# Density and volume per atom of crystals of space group Pm-3n

For 11 crystals of space group Pm-3n, the density and volume per atom were calculated with revPBE using the unnamed plane-wave code. The values are given below.

\begin{tabular}{lrr}
\hline
crystal & density (g/cm³) & volume per atom (Å³) \\
\hline
Te & 7.1 & 29.80 \\
W & 18.5 & 16.51 \\
Ca & 1.5 & 44.35 \\
Na & 1.0 & 39.59 \\
Co & 9.0 & 10.82 \\
B & 2.9 & 6.23 \\
Si & 3.1 & 14.99 \\
Bi & 10.5 & 33.18 \\
Pt & 19.7 & 16.47 \\
Ag & 9.4 & 19.05 \\
Pd & 11.0 & 16.12 \\
\hline
\end{tabular}

- The lowest density is obtained for Na (1.0 g/cm³) and the highest density for Pt (19.7 g/cm³).
- No clear relation between volume per atom and density is seen in this table.
- The density follows from the mean atomic mass (in u) divided by the volume per atom (in Å³), multiplied by 1.6605 to convert to g/cm³.